This table holds the electron affinity, minimum direct gap and ionisation energy that I calculated for 15 films that contain oxygen. The calculations were done with LDA in GPAW 26.7.0. For the structures, I used those obtained earlier by relaxation with PBE.

| crystal | crystal structure | film | electron affinity (eV) | minimum direct gap (eV) | ionisation energy (eV) |
|---|---|---|---|---|---|
| CO2(100) | P4_12_12 | 4.1 Å | 3.28 | 4.72 | 7.934 |
| Al2O3(100) | C2/m | 17.4 Å | 2.96 | 4.42 | 7.172 |
| SiO2(0001) | P3_221 | 5.5 Å | 5.19 | 3.45 | 8.562 |
| YNbO4(001) | P2/c | 8.0 Å | 4.20 | 3.36 | 7.495 |
| Be3Se2O(11-20) | – | 11 Å, O at the surface | 1.91 | 3.14 | 5.051 |
| TiO2(10-11) | P3_121 | 3.9 Å | 5.15 | 2.47 | 7.614 |
| Ga2O3(0001) | R-3c | 4.5 Å | 4.35 | 2.23 | 6.568 |
| AlGaO3(11-20) | R3c | 9.9 Å | 5.35 | 2.07 | 7.424 |
| Ta2O5(010) | – | 13 Å, O at the surface | 5.03 | 1.96 | 5.952 |
| Bi2SeO2(101) | I4/mmm | 3.7 Å | 3.84 | 1.80 | 5.462 |
| GeSnO4(010) | Pmn2_1 | 9.3 Å | 7.00 | 1.35 | 8.349 |
| AlGaWO6(100) | P-42_1m | 9.2 Å | 6.56 | 1.30 | 7.860 |
| ZnO(10-10) | wurtzite | 5.7 Å | 4.99 | 1.28 | 6.277 |
| GeO2(001) | Pa-3 | 4.8 Å | 6.70 | 1.04 | 7.737 |
| VAlO4(100) | I-4m2 | 5.5 Å | 6.95 | 0.79 | 7.689 |

The largest minimum direct gap in the table belongs to CO2(100) (4.72 eV), the smallest to VAlO4(100) (0.79 eV). Crystals with a larger electron affinity mostly have a smaller minimum direct gap. SiO2(0001) and Bi2SeO2(101) are an exception. SiO2(0001) has the larger electron affinity (5.19 eV against 3.84 eV). Yet its minimum direct gap is larger, at 3.45 eV against 1.80 eV.